### Calculated distance to the site's neighbours, change in volume per atom and substitution energy across lithium-doped crystals that contain gold

The table lists the distance to the site's neighbours, change in volume per atom and substitution energy of 11 lithium-doped crystals that contain gold, which we calculate with PET-OMat-S in UPET.

```
crystal	crystal structure	defect	mean distance to neighbours (Å)	change in volume (%)	substitution energy (eV)
Ti3Au	Pm-3n	Li-doped, cell of 32 atoms	2.87	0.11	2.75
AgAu3	Cu3Au type	Li-doped, cell of 32 atoms	2.89	-0.77	-1.30
Cu3AuSn4	C2/m	Li-doped, cell of 32 atoms	2.77	-1.04	0.27
In2Au	antifluorite	Li-doped, cell of 24 atoms	2.83	1.31	0.54
AuPt	WC type	Li-doped, cell of 36 atoms	2.82	-0.90	-1.80
CaCdAu2	Heusler	Li-doped, cell of 32 atoms	3.11	0.15	0.43
Cu8Ag3AuSn4	Cm	Li-doped, cell of 32 atoms	2.79	-1.08	-0.83
AuSn	NiAs type	Li-doped, cell of 32 atoms	2.85	-0.51	-0.21
In2CoAu2	P3m1	Li-doped, cell of 30 atoms	2.84	-0.83	-0.23
LuAl7Au3	R-3c	Li-doped, cell of 44 atoms	2.58	-0.18	1.86
Au	I4/mmm	Li-doped, +1.6% biaxial strain in the (001) plane, cell of 27 atoms	2.89	-0.77	-1.62
```

A larger change in volume per atom tends to go with a higher substitution energy in this set. One exception involves Li-doped AgAu3 and Li-doped Cu3AuSn4. The change in volume per atom of Li-doped AgAu3 is larger (-0.77 % against -1.04 %), but its substitution energy is lower (-1.30 eV against 0.27 eV). The substitution energy ranges from -1.80 eV for Li-doped AuPt to 2.75 eV for Li-doped Ti3Au.